What follows is a table of band gap and density for 9 crystals of space group Fm-3m, computed with CP2K 2026.2 at the rev-vdW-DF2 level. No calculation is needed for the mean atomic mass, which is obtained from the composition given by the formula.

```
crystal,mean atomic mass (u),band gap (eV),density (g/cm³)
Ta3Nb,159,0.00,14.657
Li3Bi,57,0.37,4.962
Cs2AlCuCl6,57,0.39,3.792
Sr2TaInO6,57,4.04,6.788
Sr2TaGaO6,52,4.08,6.939
Sr2ZnWO6,52,3.06,6.782
Sr2TaAlO6,48,3.72,6.667
BaSrTi2O6,42,1.72,5.503
NaSbF6,32,4.19,2.832
```

Looking at the band gap and the mean atomic mass side by side, one tends to fall as the other rises: a larger band gap mostly comes with a lower mean atomic mass. One departure from this trend is Sr2TaInO6: its band gap of 4.04 eV is larger than that of BaSrTi2O6 (1.72 eV), yet its mean atomic mass, 57 u, is higher than the 42 u of BaSrTi2O6.

Among the crystals listed, the largest band gap belongs to NaSbF6 (4.19 eV) and the smallest band gap to Ta3Nb (0.00 eV). The mean band gap is 3.32 eV among the 5 crystals that contain strontium and 1.24 eV among the rest. The band gap follows no single direction through the series Sr2TaAlO6 3.72 eV, Sr2TaGaO6 4.08 eV, Sr2TaInO6 4.04 eV, in which only one element changes, going down its group.